### Calculated minimum direct gap, electron affinity and surface energy of films with (11-20) faces that contain nitrogen

The table below lists the minimum direct gap, electron affinity and surface energy of 9 films with (11-20) faces that contain nitrogen, calculated at the LDA level with Quantum ESPRESSO 7.5.

\begin{tabular}{lrrrrr}
\hline
crystal & crystal structure & film & minimum direct gap (eV) & electron affinity (eV) & surface energy (J/m²) \\
\hline
NaCNO(11-20) & R3m & 5.2 Å & 4.402 & 1.795 & 0.309 \\
Ga3As2N(11-20) & P3m1 & 3.7 Å & 2.138 & 3.677 & 0.345 \\
AlInSbN(11-20) & R3m & 3.8 Å & 1.605 & 3.902 & 0.380 \\
In3As2N(11-20) & P3m1 & 8.0 Å & 0.562 & 4.685 & 0.415 \\
AlGaPN(11-20) & P3m1 & 8.6 Å & 1.176 & 3.934 & 0.540 \\
InN(11-20) & wurtzite & 5.3 Å & 0.350 & 5.126 & 1.677 \\
InAlN2(11-20) & P3m1 & 8.2 Å & 1.036 & 4.543 & 1.684 \\
ScAlN2(11-20) & R3m & 8.1 Å & 1.947 & 2.550 & 1.721 \\
ScGaN2(11-20) & R-3m & 6.2 Å & 1.090 & 3.227 & 2.346 \\
\hline
\end{tabular}

The largest minimum direct gap in the table is found for NaCNO(11-20), at 4.402 eV, and the smallest for InN(11-20), at 0.350 eV. The minimum direct gap tends to decrease as the electron affinity increases, so that crystals whose electron affinity is larger mostly show a smaller minimum direct gap. This trend does not hold for every pair, however. Of AlInSbN(11-20) and ScGaN2(11-20), AlInSbN(11-20) has the larger electron affinity (3.902 eV against 3.227 eV), yet its minimum direct gap (1.605 eV) is larger than that of ScGaN2(11-20) (1.090 eV). For the 4 crystals that contain indium, the mean minimum direct gap amounts to 0.888 eV, whereas the other crystals have a mean of 2.151 eV.